**Results for crystals of three elements: volume per atom, maximum zone-centre phonon frequency without LO shift and minimum optical phonon frequency**

This section turns to 8 crystals of three elements, whose volume per atom, maximum zone-centre phonon frequency without LO shift and minimum optical phonon frequency were computed with PBE as implemented in VASP and are listed in the table that follows.

\begin{tabular}{lrrrr}
\hline
crystal & structure & volume per atom (Å³) & max. phonon at Γ, no LO shift (cm⁻¹) & min. optical phonon at Γ (cm⁻¹) \\
\hline
CsBaI3 & cubic perovskite & 62.528 & 113.8 & -26.03 \\
Sr3SiSe & P3m1 & 35.482 & 249.6 & 40.67 \\
Al2Ga3Sb5 & R3m & 30.117 & 314.4 & 32.36 \\
RbCdCl3 & cubic perovskite & 29.476 & 222.7 & 35.64 \\
NaLuS2 & R-3m & 22.049 & 278.1 & 112.81 \\
ScHf2Nb & Pmm2 & 21.556 & 196.7 & 60.38 \\
LiFeF4 & Cmmm & 11.429 & 514.0 & 72.55 \\
B3PN2 & Imm2 & 7.775 & 984.4 & 369.31 \\
\hline
\end{tabular}

Of all the crystals listed, CsBaI3 shows the largest volume per atom (62.528 Å³), while the smallest volume per atom belongs to B3PN2 (7.775 Å³). The volume per atom and the minimum optical phonon frequency tend to run in opposite directions here: a larger volume per atom usually goes together with a lower minimum optical phonon frequency. Sr3SiSe runs against this tendency: its volume per atom of 35.482 Å³ is larger than that of Al2Ga3Sb5 (30.117 Å³), yet its minimum optical phonon frequency, 40.67 cm⁻¹, is higher than the 32.36 cm⁻¹ found for Al2Ga3Sb5. Negative values in the phonon table should be read as imaginary frequencies. Wherever they occur, the structure cannot be regarded as stable in this form.